Crystals of three elements: band gap and effective hole mass

The table below lists the band gap and effective hole mass of 10 crystals of three elements, all calculated with PBE in GPAW.

```
crystal           band gap (eV)  hole mass (mₑ)
BaTiO3 (C222_1)             2.2             1.8
B2PN (P3m1)                 0.4             0.3
Al3InN4 (Pm)                2.0             0.7
MgPbSe2 (P3m1)              1.1             0.6
BiSbSe3 (Pmc2_1)            0.8             0.4
Cu3AgO2 (R-3m)              0.7             0.6
NaSbN2 (R-3m)               1.5             1.8
Hf3N2O3 (Cmcm)              3.3             0.9
ZrHf3O8 (P1)                4.1             1.9
TiGe3O8 (Immm)              1.6             1.5
```

There is a general tendency for the band gap to be larger where the effective hole mass is larger, with some exceptions. One pair that goes against the trend is NaSbN2 and Hf3N2O3. The effective hole mass is 1.8 mₑ for NaSbN2 and 0.9 mₑ for Hf3N2O3, while the band gap is 1.5 eV and 3.3 eV, so the band gap of NaSbN2 is smaller despite its larger effective hole mass. Of all the entries, ZrHf3O8 shows the largest effective hole mass (1.9 mₑ) and B2PN the smallest (0.3 mₑ). For the 5 crystals that contain oxygen, the mean effective hole mass is 1.3 mₑ. The rest of the table averages 0.8 mₑ.